For 11 crystals of space group R3m that contain tellurium I calculated the elastic constant C33 and density with MACE-MPA-0+D3(BJ), using MACE, and collected the results below.

\begin{tabular}{lrr}
\hline
crystal & C33 (GPa) & density (g/cm³) \\
\hline
NbAg3Te3Se & 37 & 5.99 \\
NbAu3Te3Se & 47 & 8.69 \\
ZnCd4TeSe4 & 76 & 5.53 \\
MgZn3CdTe5 & 83 & 5.24 \\
ZnHgTeSe & 86 & 6.80 \\
Ga2In2Te3S & 34 & 5.53 \\
Bi2Sb2Te5Se & 45 & 7.19 \\
As4Te3S3 & 46 & 5.25 \\
ScSb3Te5S & 55 & 6.15 \\
MgCd4Te2Se3 & 66 & 5.20 \\
Bi2Te2Se & 39 & 7.78 \\
\hline
\end{tabular}

NbAu3Te3Se has the highest density in the table at 8.69 g/cm³, and MgCd4Te2Se3 the lowest at 5.20 g/cm³. Density and elastic constant C33 show no clear connection in this set of crystals. Mean density: 5.32 g/cm³ for the 3 crystals that contain cadmium, 6.67 g/cm³ for all others.